## Calculated density of states near the Fermi level and c-axis product of resistivity and mean free path of crystals of space group I4/mmm

The table below gives density of states near the Fermi level and c-axis product of resistivity and mean free path for 11 crystals of space group I4/mmm, calculated with PBEsol using GPAW.

```json
[
  {"crystal": "LaIr2Si2", "DOS within 0.2 eV of the Fermi level (states/eV per atom)": 0.40, "c-axis product of resistivity and mean free path (×10⁻¹⁶ Ω m²)": 11.02},
  {"crystal": "BaRu2As2", "DOS within 0.2 eV of the Fermi level (states/eV per atom)": 0.35, "c-axis product of resistivity and mean free path (×10⁻¹⁶ Ω m²)": 31.66},
  {"crystal": "Al3Ag", "DOS within 0.2 eV of the Fermi level (states/eV per atom)": 0.33, "c-axis product of resistivity and mean free path (×10⁻¹⁶ Ω m²)": 7.19},
  {"crystal": "LaRh2B2C", "DOS within 0.2 eV of the Fermi level (states/eV per atom)": 0.37, "c-axis product of resistivity and mean free path (×10⁻¹⁶ Ω m²)": 18.82},
  {"crystal": "Cu2Pd", "DOS within 0.2 eV of the Fermi level (states/eV per atom)": 0.28, "c-axis product of resistivity and mean free path (×10⁻¹⁶ Ω m²)": 8.92},
  {"crystal": "NbPd3", "DOS within 0.2 eV of the Fermi level (states/eV per atom)": 0.46, "c-axis product of resistivity and mean free path (×10⁻¹⁶ Ω m²)": 17.80},
  {"crystal": "TaW2", "DOS within 0.2 eV of the Fermi level (states/eV per atom)": 0.37, "c-axis product of resistivity and mean free path (×10⁻¹⁶ Ω m²)": 10.75},
  {"crystal": "LuAg2", "DOS within 0.2 eV of the Fermi level (states/eV per atom)": 0.34, "c-axis product of resistivity and mean free path (×10⁻¹⁶ Ω m²)": 16.91},
  {"crystal": "Zr2Cd", "DOS within 0.2 eV of the Fermi level (states/eV per atom)": 0.79, "c-axis product of resistivity and mean free path (×10⁻¹⁶ Ω m²)": 15.46},
  {"crystal": "VMo2", "DOS within 0.2 eV of the Fermi level (states/eV per atom)": 0.52, "c-axis product of resistivity and mean free path (×10⁻¹⁶ Ω m²)": 7.40},
  {"crystal": "BaRh2As2", "DOS within 0.2 eV of the Fermi level (states/eV per atom)": 0.65, "c-axis product of resistivity and mean free path (×10⁻¹⁶ Ω m²)": 14.68}
]
```

The c-axis product of resistivity and mean free path ranges from 7.19 ×10⁻¹⁶ Ω m² for Al3Ag to 31.66 ×10⁻¹⁶ Ω m² for BaRu2As2. In this table the c-axis product of resistivity and mean free path and the density of states near the Fermi level show no clear relation.